Calculated surface energy and mean nearest-neighbour distance of films with (11-20) faces that contain copper

Table 1 lists the surface energy and mean nearest-neighbour distance of 12 films with (11-20) faces that contain copper, calculated at the PBE level with GPAW.

| crystal | crystal structure | film | surface energy (J/m²) | mean nearest-neighbour distance (Å) |
|---|---|---|---|---|
| TaCu(11-20) | WC type | 9.8 Å | 1.9 | 2.6036 |
| TiCu(11-20) | WC type | 6.8 Å | 1.6 | 2.6085 |
| TiAlCu(11-20) | P3m1 | 6.9 Å | 1.4 | 2.5913 |
| SrCuP(11-20) | P6_3/mmc | 6.2 Å | 0.9 | 2.5330 |
| Al3CuAg(11-20) | P3m1 | 4.3 Å | 0.8 | 2.5886 |
| InCuO2(11-20) | R3m | 7.0 Å | 0.6 | 1.9815 |
| LaCuNCl(11-20) | R3m | 8.0 Å | 0.5 | 2.0130 |
| CuInS2(11-20) | P3m1 | 7.9 Å | 0.3 | 2.3380 |
| GaCuTe2(11-20) | R-3m | 4.0 Å | 0.1 | 2.4708 |
| CuCl(11-20) | wurtzite | 3.8 Å | 0.0 | 2.2392 |
| CuAgBr2(11-20) | R3m | 8.4 Å | 0.0 | 2.4798 |
| CuAgCl2(11-20) | P3m1 | 5.9 Å | 0.0 | 2.3329 |

TaCu(11-20) and Al3CuAg(11-20) have nearly the same mean nearest-neighbour distance (2.6036 Å and 2.5886 Å) but clearly different surface energies (1.9 J/m² and 0.8 J/m²). With few exceptions, the surface energy is higher where the mean nearest-neighbour distance is larger. For CuAgBr2(11-20) and InCuO2(11-20), the trend does not hold: the mean nearest-neighbour distance is 2.4798 Å for CuAgBr2(11-20) and 1.9815 Å for InCuO2(11-20), whereas the surface energy is 0.0 J/m² and 0.6 J/m², respectively, so the surface energy of CuAgBr2(11-20) is lower. A mean surface energy of 0.2 J/m² is found for the 3 crystals that contain chlorine, and one of 0.8 J/m² for all others.